**Computed band gaps for a set of crystals of two elements**

The following table gives 6 crystals of two elements together with their band gaps, as obtained from PBEsol+D3(BJ) calculations run in GPAW 26.7.0. The structures themselves come from an earlier relaxation with PBE+D3(BJ), not from the method used for the properties. The mean atomic mass was not obtained from the calculations but simply worked out from each formula.

\begin{tabular}{lrrr}
\hline
crystal & structure & band gap (eV) & mean atomic mass (u) \\
\hline
As2S3 & P-1 & 1.4 & 49.20 \\
As2O3 & P2\_1/c & 3.7 & 39.57 \\
CuSe & zinc blende & 0.0 & 71.26 \\
SiS2 & P2\_1/c & 2.8 & 30.74 \\
InTe & R3m & 0.1 & 121.21 \\
SnS2 & P6\_3mc & 0.9 & 60.94 \\
\hline
\end{tabular}

A larger band gap and a lower mean atomic mass tend to go together in these crystals, even if not every crystal fits the pattern. Not every pair follows this pattern. Compare As2O3 and SiS2: As2O3 has the larger band gap, 3.7 eV to 2.8 eV, and still its mean atomic mass, 39.57 u, is higher than the 30.74 u of SiS2.